For 8 crystals of space group Pmm2 I have put together the effective electron mass, formation energy and minimum direct gap below. None of these numbers are measured. They come from PBE+D3(BJ) calculations run in VASP 6.6.1. Unlike the other columns, the mean atomic mass is simply worked out from the formula and is not a computed result.

\begin{tabular}{lrrrr}
\hline
crystal & electron mass (mₑ) & formation energy (eV/atom) & mean atomic mass (u) & minimum direct gap (eV) \\
\hline
Al3InB4N8 & 0.56 & -0.4283 & 21.94 & 0.417 \\
Cd2Hg2I5Cl3 & 0.26 & -0.7689 & 113.90 & 1.200 \\
NaAuICl & 0.24 & -0.8210 & 95.58 & 1.282 \\
TaReMo2S8 & 0.62 & -1.0067 & 67.96 & 1.399 \\
Al2Ga3B3N8 & 0.39 & -0.5075 & 25.48 & 1.879 \\
Al3GaB4N8 & 0.63 & -0.6423 & 19.12 & 2.240 \\
AlGaB2N4 & 0.46 & -0.2085 & 21.79 & 2.805 \\
ZrHfSi2O8 & 0.40 & -2.7111 & 37.82 & 3.025 \\
\hline
\end{tabular}

Of the crystals in the table, Al3GaB4N8 has the largest effective electron mass (0.63 mₑ) and NaAuICl the smallest effective electron mass (0.24 mₑ). The effective electron mass and the mean atomic mass mostly move in opposite directions here, with a larger effective electron mass usually meaning a lower mean atomic mass.

Compare TaReMo2S8 with Al2Ga3B3N8: the effective electron mass is 0.62 mₑ for TaReMo2S8 and 0.39 mₑ for Al2Ga3B3N8, so TaReMo2S8 has the larger effective electron mass. Even so, its mean atomic mass of 67.96 u is higher than the 25.48 u of Al2Ga3B3N8. Among the 4 crystals that contain boron, the effective electron mass averages 0.51 mₑ, while the other crystals average 0.38 mₑ. Although TaReMo2S8 and Al3GaB4N8 hardly differ in effective electron mass (0.62 mₑ, 0.63 mₑ), they differ clearly in mean atomic mass (67.96 u, 19.12 u).

Keep in mind that calculations like these don't tell us whether all of these crystals can actually be made. Some of them exist only on paper.